**Bulk modulus, mean nearest-neighbour distance and density for a set of crystals of three elements**

We report the bulk modulus, mean nearest-neighbour distance and density of 12 crystals of three elements. The values were obtained from GAM calculations in VASP.

| crystal | bulk modulus (GPa) | mean nearest-neighbour distance (Å) | density (g/cm³) |
|---|---|---|---|
| Be3CuS4 (P-43m) | 81 | 2.1591 | 2.87 |
| Mg4Se3S (P-43m) | 44 | 2.5356 | 2.89 |
| Mg6Se5S (C2/m) | 55 | 2.7042 | 3.79 |
| SrCa2Te3 (P-3m1) | 31 | 3.2878 | 4.21 |
| NbAl3Ni2 (P4/mmm) | 156 | 2.5510 | 5.97 |
| Al2CoNi (Heusler) | 151 | 2.4892 | 6.00 |
| AgPN2 (I-42d) | 169 | 1.8558 | 6.03 |
| Al2NiAg (Heusler) | 125 | 2.6503 | 6.39 |
| Al2NiRh (Heusler) | 167 | 2.5610 | 6.92 |
| TaAl3Ni2 (P4/mmm) | 160 | 2.5522 | 7.79 |
| IrGeP (Pmn2_1) | 148 | 2.3407 | 10.21 |
| NiPt2Sn (P4/mmm) | 167 | 2.8005 | 15.10 |

The highest bulk modulus in the table belongs to AgPN2, at 169 GPa, and the lowest bulk modulus to SrCa2Te3, at 31 GPa. There is a tendency for the density to be higher where the bulk modulus is higher.

A departure from this pattern appears for AgPN2 and IrGeP. The bulk modulus is higher for AgPN2 (169 GPa) than for IrGeP (148 GPa), yet the density is lower for AgPN2 (6.03 g/cm³) than for IrGeP (10.21 g/cm³). AgPN2 and NiPt2Sn match closely in bulk modulus (169 GPa, 167 GPa) but not in density (6.03 g/cm³, 15.10 g/cm³). Separating the 3 crystals that contain sulfur from the rest gives mean bulk modulus values of 60 GPa and 142 GPa, respectively.